We calculate the density and volume per atom of 14 crystals that contain nickel with PBE in Quantum ESPRESSO 7.5, and the following table reports the results. We derive the mean atomic mass from the formula alone, not from the calculations.

| crystal | density (g/cm³) | volume per atom (Å³) | mean atomic mass (u) |
|---|---|---|---|
| NiW3 (Fm-3m) | 16.883 | 15.0 | 152.55 |
| NiAuSnBi (P3m1) | 11.146 | 21.7 | 145.84 |
| NiPt (R-3m) | 15.520 | 13.6 | 126.89 |
| La7Ni3 (P6_3mc) | 6.633 | 28.7 | 114.84 |
| CoNiPt (Imm2) | 13.693 | 12.6 | 104.24 |
| LaCoNiGe2 (P4/nmm) | 7.614 | 17.5 | 80.36 |
| SrNi2As2 (I4/mmm) | 6.401 | 18.4 | 70.97 |
| NbNi3 (I4/mmm) | 9.017 | 12.4 | 67.25 |
| InNi4Si (P-6m2) | 8.329 | 12.5 | 62.95 |
| MnNi3 (Cu3Au type) | 8.460 | 11.3 | 57.75 |
| FeNi2 (Cmcm) | 8.566 | 11.2 | 57.74 |
| MnFe2Ni (P4mm) | 8.620 | 10.9 | 56.33 |
| CoNi3Si4 (R3) | 6.388 | 11.3 | 43.42 |
| Co3Ni2Si10 (C2/m) | 4.913 | 13.0 | 38.34 |

The volume per atom spans a range from 10.9 Å³ for MnFe2Ni to 28.7 Å³ for La7Ni3. On the whole, the volume per atom grows with the mean atomic mass, although the trend admits exceptions. MnNi3 and Co3Ni2Si10 depart from the trend. With a mean atomic mass of 57.75 u, MnNi3 exceeds Co3Ni2Si10 (38.34 u), yet the volume per atom of MnNi3, 11.3 Å³, is smaller than that of Co3Ni2Si10, 13.0 Å³.